## Table of nitrogen-doped crystals that contain carbon with change in volume per atom and distance to the site's neighbours

The table lists 11 nitrogen-doped crystals that contain carbon. For each crystal it gives the change in volume per atom and distance to the site's neighbours. All values were calculated with r2SCAN in VASP 6.6.1.

| crystal | crystal structure | defect | change in volume (%) | mean distance to neighbours (Å) |
|---|---|---|---|---|
| Si2Ge2SnC | P3m1 | N-doped, cell of 24 atoms | 0.407 | 1.814 |
| Si2PbC3 | P6_3mc | N-doped, cell of 36 atoms | −0.062 | 1.717 |
| HfTa2Nb2C5 | R3m | N-doped, cell of 30 atoms | −0.120 | 2.314 |
| Mo2C | Pbcn | N-doped, cell of 24 atoms | −0.251 | 2.109 |
| ZrTa2C3 | P-3m1 | N-doped, cell of 36 atoms | −0.259 | 2.316 |
| HfTaAlC | P-3m1 | N-doped, cell of 32 atoms | −0.381 | 2.200 |
| Zr3NbC4 | R-3m | N-doped, cell of 32 atoms | −0.462 | 2.342 |
| Zr2AlC | P6_3/mmc | N-doped, cell of 32 atoms | −0.768 | 2.281 |
| Ti3WC2 | Ima2 | N-doped, cell of 24 atoms | −0.769 | 2.099 |
| Ca2Y2As2C | P-6m2 | N-doped, cell of 28 atoms | −0.992 | 2.456 |
| Y2CS | R-3m | N-doped, cell of 28 atoms | −1.198 | 2.524 |

Of all crystals here, N-doped Si2Ge2SnC has the largest change in volume per atom. Its value is 0.407 %. The smallest change in volume per atom is that of N-doped Y2CS, at −1.198 %. The distance to the site's neighbours mostly falls as the change in volume per atom grows. A few crystals may break this pattern. An exception: N-doped HfTa2Nb2C5 has a change in volume per atom of −0.120 %, above the −0.769 % of N-doped Ti3WC2. Its distance to the site's neighbours, 2.314 Å, is larger than the 2.099 Å of N-doped Ti3WC2.